For 8 crystals of three elements, we calculated the transverse speed of sound, estimated Vickers hardness and formation energy with PBEsol, running the unnamed code. Here is what came out.

| crystal | transverse speed of sound (km/s) | estimated Vickers hardness (GPa) | formation energy (eV/atom) |
|---|---|---|---|
| Al2In3P5 (I-4m2) | 3.05 | 6 | −0.3405 |
| Ga6SbAs5 (P3m1) | 2.68 | 6 | −0.2629 |
| Ga2InAs3 (I-4m2) | 2.55 | 5 | −0.2557 |
| GaInN2 (P3m1) | 3.29 | 11 | −0.2168 |
| GaAlSb2 (I-42d) | 2.48 | 5 | −0.1189 |
| Al5InSb6 (Pmm2) | 2.47 | 4 | −0.1081 |
| In6Sb5P (Pmm2) | 1.96 | 3 | −0.0761 |
| Si5GeSn2 (Cmm2) | 3.35 | 7 | 0.1033 |

The transverse speed of sound ranges from 1.96 km/s for In6Sb5P up to 3.35 km/s for Si5GeSn2. On the whole, the transverse speed of sound follows the estimated Vickers hardness upward, although some crystals may not fit the trend.

A case that breaks the pattern is GaInN2 next to Si5GeSn2. Its estimated Vickers hardness is higher, 11 GPa compared with 7 GPa, and still its transverse speed of sound is lower, 3.29 km/s compared with 3.35 km/s. The mean transverse speed of sound is 2.40 km/s among the 4 crystals that contain antimony and 3.06 km/s among those that don't.